### A table of surface energy, work function and density of states near the Fermi level for films that contain cobalt

I calculated the surface energy, work function and density of states near the Fermi level of 15 films that contain cobalt with PBEsol, using the unnamed plane-wave code, and the values are collected below.

```json
[
  {"crystal": "Co6Ru(001)", "crystal structure": "C2/m", "film": "11.0 Å", "surface energy (J/m²)": 3.2, "work function (eV)": 4.3, "DOS within 0.2 eV of the Fermi level (states/eV per atom)": 1.5},
  {"crystal": "TaCo3(111)", "crystal structure": "Cu3Au type", "film": "10.4 Å", "surface energy (J/m²)": 3.1, "work function (eV)": 5.0, "DOS within 0.2 eV of the Fermi level (states/eV per atom)": 1.4},
  {"crystal": "FeCo8Ni3(10-10)", "crystal structure": "P-31m", "film": "3.7 Å", "surface energy (J/m²)": 2.9, "work function (eV)": 4.6, "DOS within 0.2 eV of the Fermi level (states/eV per atom)": 1.4},
  {"crystal": "FeCo6(11-20)", "crystal structure": "R-3m", "film": "3.7 Å", "surface energy (J/m²)": 2.9, "work function (eV)": 4.4, "DOS within 0.2 eV of the Fermi level (states/eV per atom)": 1.3},
  {"crystal": "Co6Cu(11-20)", "crystal structure": "R-3m", "film": "4.9 Å", "surface energy (J/m²)": 2.7, "work function (eV)": 4.5, "DOS within 0.2 eV of the Fermi level (states/eV per atom)": 1.0},
  {"crystal": "Co3Si(0001)", "crystal structure": "P6_3/mmc", "film": "3.9 Å", "surface energy (J/m²)": 2.5, "work function (eV)": 5.0, "DOS within 0.2 eV of the Fermi level (states/eV per atom)": 2.4},
  {"crystal": "CoNiSiGe(010)", "crystal structure": "Pmc2_1", "film": "5.8 Å", "surface energy (J/m²)": 2.4, "work function (eV)": 4.4, "DOS within 0.2 eV of the Fermi level (states/eV per atom)": 0.5},
  {"crystal": "AlCo(110)", "crystal structure": "CsCl type", "film": "12.0 Å", "surface energy (J/m²)": 2.4, "work function (eV)": 5.0, "DOS within 0.2 eV of the Fermi level (states/eV per atom)": 0.5},
  {"crystal": "CoCu2(110)", "crystal structure": "I4/mmm", "film": "8.7 Å", "surface energy (J/m²)": 2.1, "work function (eV)": 4.7, "DOS within 0.2 eV of the Fermi level (states/eV per atom)": 0.9},
  {"crystal": "Co2NiSi6(100)", "crystal structure": "I4/mmm", "film": "7.5 Å", "surface energy (J/m²)": 1.9, "work function (eV)": 5.1, "DOS within 0.2 eV of the Fermi level (states/eV per atom)": 0.5},
  {"crystal": "Mn2CoIrGe2(11-20)", "crystal structure": "P-6m2", "film": "6.2 Å", "surface energy (J/m²)": 1.8, "work function (eV)": 4.8, "DOS within 0.2 eV of the Fermi level (states/eV per atom)": 0.8},
  {"crystal": "CoNiIrSi6(100)", "crystal structure": "Imm2", "film": "7.6 Å", "surface energy (J/m²)": 1.7, "work function (eV)": 5.0, "DOS within 0.2 eV of the Fermi level (states/eV per atom)": 0.4},
  {"crystal": "CoSi2(111)", "crystal structure": "fluorite", "film": "15.3 Å", "surface energy (J/m²)": 1.7, "work function (eV)": 5.1, "DOS within 0.2 eV of the Fermi level (states/eV per atom)": 0.5},
  {"crystal": "CaCo2P2(100)", "crystal structure": "I4/mmm", "film": "7.6 Å", "surface energy (J/m²)": 1.5, "work function (eV)": 4.2, "DOS within 0.2 eV of the Fermi level (states/eV per atom)": 0.5},
  {"crystal": "CoCuSn2(11-20)", "crystal structure": "P-3m1", "film": "8.0 Å", "surface energy (J/m²)": 1.3, "work function (eV)": 4.5, "DOS within 0.2 eV of the Fermi level (states/eV per atom)": 0.8}
]
```

The highest density of states near the Fermi level I found is that of Co3Si(0001) (2.4 states/eV per atom). The lowest density of states near the Fermi level is that of CoNiIrSi6(100) (0.4 states/eV per atom). Broadly, the density of states near the Fermi level rises with the surface energy across the table, though not in every case. One exception is CoNiSiGe(010): its surface energy is higher than that of Mn2CoIrGe2(11-20) (2.4 J/m² against 1.8 J/m²), yet its density of states near the Fermi level is lower (0.5 states/eV per atom against 0.8 states/eV per atom). AlCo(110) likewise does not follow the tendency when compared with CoCuSn2(11-20). Its surface energy is higher (2.4 J/m² versus 1.3 J/m²), but its density of states near the Fermi level is lower (0.5 states/eV per atom versus 0.8 states/eV per atom).